Set: 6 crystals of space group P4/mmm. Quantities: mean nearest-neighbour distance, elastic constant C13 and elastic constant C33. Source: PBE calculations in CP2K 2026.2.

```
crystal    mean nearest-neighbour distance (Å)  C13 (GPa)  C33 (GPa)
LaSnPb2                                   3.50      40.54      62.56
BaPbO2                                    2.72      46.11     143.22
AuPt                                      2.84     173.45     223.30
NbAlPb2O6                                 2.12     110.94     256.91
HfTiPb2O6                                 2.16     104.00     292.11
Re3W                                      2.70     301.42     455.13
```

Of all entries, LaSnPb2 shows the largest mean nearest-neighbour distance, 3.50 Å. At the other end is NbAlPb2O6, with 2.12 Å. In most cases, where the elastic constant C33 is higher, the mean nearest-neighbour distance is smaller. Re3W goes against this. Its elastic constant C33 is higher than that of NbAlPb2O6 (455.13 GPa against 256.91 GPa). Yet its mean nearest-neighbour distance is larger (2.70 Å against 2.12 Å).